Computed distance to the site's neighbours, substitution energy and maximum gap near the Fermi level for phosphorus-doped crystals

For 12 phosphorus-doped crystals, the distance to the site's neighbours, substitution energy and maximum gap near the Fermi level were calculated with r2SCAN+D3(BJ), using VASP 6.6.1. The results are given in the following table.

```
crystal,crystal structure,defect,mean distance to neighbours (Å),substitution energy (eV),max. gap near the Fermi level (eV)
HfS2,CdI2 type,"P-doped, cell of 27 atoms",2.5520,3.070,0.98
Hf2Se3S,P-3m1,"P-doped, cell of 36 atoms",2.5248,2.786,0.74
HfSeS,P3m1,"P-doped, cell of 27 atoms",2.5328,2.469,0.94
ZrHf3Se8,P2/m,"P-doped, cell of 24 atoms",2.5248,2.199,0.57
SnSe2,CdI2 type,"P-doped, cell of 27 atoms",2.5991,2.046,0.62
HfPtSe2S2,Pm,"P-doped, cell of 24 atoms",2.5670,1.942,0.47
Ga3InS4,P3m1,"P-doped, cell of 32 atoms",2.3057,1.908,1.11
W2SeS3,P3m1,"P-doped, cell of 24 atoms",2.4036,1.326,0.58
WMo3Se4S4,R3m,"P-doped, cell of 24 atoms",2.4051,1.281,0.49
WTeSe,P6_3mc,"P-doped, cell of 24 atoms",2.3962,1.086,0.41
Se,P3_221,"P-doped, cell of 27 atoms",2.3275,0.664,0.53
As2Te3,R-3m,"P-doped, cell of 35 atoms",2.9180,0.451,0.33
```

The substitution energy ranged from 0.451 eV for P-doped As2Te3 to 3.070 eV for P-doped HfS2. A tendency was apparent for the maximum gap near the Fermi level to be larger in crystals whose substitution energy was higher.

A comparison of P-doped Hf2Se3S and P-doped Ga3InS4 gave a contrary result: P-doped Hf2Se3S had a higher substitution energy (2.786 eV, against 1.908 eV for P-doped Ga3InS4), but its maximum gap near the Fermi level was smaller (0.74 eV, against 1.11 eV). The substitution energy was almost equal for P-doped HfPtSe2S2 (1.942 eV) and P-doped Ga3InS4 (1.908 eV), whereas the maximum gap near the Fermi level was 0.47 eV for the former and 1.11 eV for the latter. Averaged over the 5 crystals that contain hafnium, the substitution energy was 2.493 eV, compared with 1.252 eV for the remaining crystals.

Defect energies were computed for the neutral state, taking the pure elements as the reference for atoms added or removed.